## A comparison of minimum direct gap, mean nearest-neighbour distance and maximum zone-centre phonon frequency without LO shift across crystals of three elements

Calculations with PBEsol+U in VASP provide the minimum direct gap, mean nearest-neighbour distance and maximum zone-centre phonon frequency without LO shift of 10 crystals of three elements, which are set out in the table below.

```
crystal  structure  minimum direct gap (eV)  mean nearest-neighbour distance (Å)  max. phonon at Γ, no LO shift (cm⁻¹)
ZnPbTe2      P-4m2                      1.3                                2.763                                 158.1
FeSbI       Pmn2_1                      0.5                                2.537                                 266.4
FeAsI       Pmn2_1                      0.9                                2.427                                 292.7
VCu3Te4      P-43m                      0.9                                2.543                                 295.1
VCu3Se4      P-43m                      1.4                                2.356                                 357.2
PbTiO3        P4mm                      2.1                                2.045                                 563.8
TiSnO4       I-4m2                      3.2                                1.999                                 745.5
TiSiO4       I-4m2                      2.9                                1.805                                 804.9
WMoO6        Fm-3m                      0.3                                1.894                                1024.1
HgSO4        F-43m                      1.9                                1.589                                1088.0
```

The maximum zone-centre phonon frequency without LO shift and the mean nearest-neighbour distance tend to run in opposite directions here: a higher maximum zone-centre phonon frequency without LO shift usually goes together with a smaller mean nearest-neighbour distance. An exception can be seen in VCu3Te4 compared with FeSbI, since VCu3Te4 has a higher maximum zone-centre phonon frequency without LO shift (295.1 cm⁻¹ as opposed to 266.4 cm⁻¹) but a larger mean nearest-neighbour distance (2.543 Å as opposed to 2.537 Å). Of all the crystals listed, HgSO4 shows the highest maximum zone-centre phonon frequency without LO shift (1088.0 cm⁻¹), while the lowest maximum zone-centre phonon frequency without LO shift belongs to ZnPbTe2 (158.1 cm⁻¹). The 5 crystals that contain oxygen have a mean maximum zone-centre phonon frequency without LO shift of 845.3 cm⁻¹, while the remaining ones have a mean of 273.9 cm⁻¹.